Mean nearest-neighbour distance, formation energy, density and maximum atomic spin moment across a set of crystals that contain manganese

For 9 crystals that contain manganese, the table gives mean nearest-neighbour distance, formation energy, density and maximum atomic spin moment as calculated with PBEsol in SIESTA 5.4.2.

| crystal | structure | mean nearest-neighbour distance (Å) | formation energy (eV/atom) | density (g/cm³) | max. spin moment of an atom (μB) |
|---|---|---|---|---|---|
| Sr2MnFeO6 | P4/mmm | 2.05 | -2.44 | 5.81 | 2.893 |
| MnNF | Cmmm | 1.91 | -1.01 | 4.69 | 3.267 |
| Mn3Au3O8 | R32 | 1.92 | -0.78 | 8.52 | 3.351 |
| Mn2CrS3 | C2/m | 2.39 | -0.70 | 5.12 | 3.402 |
| MnNi | CsCl type | 2.49 | 0.01 | 7.97 | 3.501 |
| CaMn2AlBi4 | P4mm | 2.91 | 0.03 | 8.43 | 3.649 |
| MnCoO2 | I4_1/amd | 2.08 | -1.11 | 6.40 | 3.924 |
| MnCdSeS | Cm | 2.42 | -0.49 | 4.82 | 4.430 |
| Li2Mn3Te4 | Cm | 2.72 | -0.20 | 4.92 | 4.488 |

Crystals with a higher formation energy mostly have a larger mean nearest-neighbour distance as well, though not without exceptions. Compare MnNF with Sr2MnFeO6: MnNF has the higher formation energy, -1.01 eV/atom against -2.44 eV/atom, and still its mean nearest-neighbour distance (1.91 Å) is smaller than that of Sr2MnFeO6 (2.05 Å). Looking at the mean nearest-neighbour distance alone, the range runs from 1.91 Å for MnNF to 2.91 Å for CaMn2AlBi4.

Calculations of this kind do not show whether all of these crystals can be made, and some of them exist only on paper.